**Surface energy and mean nearest-neighbour distance across films that contain yttrium**

For 8 films that contain yttrium we now have surface energy and mean nearest-neighbour distance, calculated at the PET-OMAD-S level in UPET 0.3.1. They are all in the table.

```
crystal,crystal structure,film,surface energy (J/m²),mean nearest-neighbour distance (Å)
YF3(10-10),P-3m1,10.2 Å,0.41,2.223
YGa3(111),Cu3Au type,7.3 Å,0.99,2.884
YTaO4(010),P2/c,16.6 Å,0.75,1.963
YAu(110),CsCl type,7.6 Å,0.97,2.991
YGa2Pt2(100),I4/mmm,4.1 Å,1.30,2.499
YAl3N4(010),Cm,4.9 Å,1.51,1.877
YCu2Si2(100),I4/mmm,3.9 Å,1.68,2.439
YZn4Au(11-20),P6/mmm,4.4 Å,1.09,2.684
```

Mean nearest-neighbour distance and surface energy look unrelated in this set, at least as far as we can tell from the table.